For 17 crystals of three elements, the following table gives the formation energy, volume per atom and density as calculated with PET-OMat-S+D3(BJ) in UPET. Unlike the other values, the mean atomic mass follows from the formula and requires no calculation.

| crystal | formation energy (eV/atom) | mean atomic mass (u) | volume per atom (Å³) | density (g/cm³) |
|---|---|---|---|---|
| NbSbCl8 (Cmmm) | −1.20 | 49.83 | 27.061 | 3.1 |
| Sc3AlN4 (P2_1/m) | −1.89 | 27.23 | 10.508 | 4.3 |
| GaCuI4 (C2/m) | −0.53 | 106.81 | 29.964 | 5.9 |
| Zn2PI (P3m1) | −0.34 | 72.16 | 25.162 | 4.8 |
| GaInP2 (Pmn2_1) | −0.28 | 61.62 | 22.707 | 4.5 |
| Si4Se7S (P3m1) | −0.39 | 58.10 | 21.133 | 4.6 |
| BiSb5Te9 (Cm) | −0.14 | 131.08 | 32.339 | 6.7 |
| Cd3TeSe2 (I-4m2) | −0.48 | 103.80 | 30.621 | 5.6 |
| MoSeS (R3m) | −0.84 | 68.99 | 18.493 | 6.2 |
| BiSbTe3 (P2/m) | −0.17 | 142.71 | 32.979 | 7.2 |
| In3AsP2 (Cm) | −0.17 | 80.22 | 26.538 | 5.0 |
| Zn2SeS (Pmc2_1) | −0.76 | 60.45 | 21.037 | 4.8 |
| AlB3As4 (P-6m2) | 0.75 | 44.89 | 20.554 | 3.6 |
| KH2N (P4_2/ncm) | −0.47 | 13.78 | 12.435 | 1.8 |
| ZnGeP2 (I-42d) | −0.20 | 49.99 | 19.727 | 4.2 |
| Si6GeSn5 (P3m1) | 0.14 | 69.56 | 26.217 | 4.4 |
| Bi2Te2Se (Cm) | −0.27 | 150.43 | 32.092 | 7.8 |

The mean atomic mass and the volume per atom largely go together: a higher mean atomic mass usually comes with a larger volume per atom. Compared with NbSbCl8, MoSeS has a higher mean atomic mass, 68.99 u against 49.83 u, but a volume per atom that is smaller, 18.493 Å³ against 27.061 Å³. Splitting the table, we find a mean volume per atom of 32.008 Å³ for the 4 crystals that contain tellurium and of 21.657 Å³ for the rest.